The table below gives the band gap, Poisson's ratio and volume per atom of 8 crystals of space group I-4m2 that contain phosphorus, calculated with PBEsol in VASP. It is usual for PBEsol to give band gaps below the measured values.

```
crystal     band gap (eV)  Poisson's ratio  volume per atom (Å³)
LuScP2O8              4.5           0.2929                  11.0
AlGa4P5               1.4           0.2491                  20.2
In2BAsP2              0.0           0.3216                  20.8
Al2BAsP2              0.6           0.2688                  18.0
InB2P3                0.0           0.2499                  15.3
Ga3In2As4P            0.2           0.2660                  24.3
Ga2CuPS2              0.4           0.2934                  18.9
Al2Ga2InP5            1.2           0.2676                  21.2
```

In this table the Poisson's ratio and the band gap vary without any obvious connection to one another. Of the crystals listed, In2BAsP2 has the highest Poisson's ratio, at 0.3216, and AlGa4P5 the lowest Poisson's ratio, at 0.2491. Splitting the table, the 3 entries that contain aluminium average 0.2618 in Poisson's ratio, compared with 0.2848 for the others.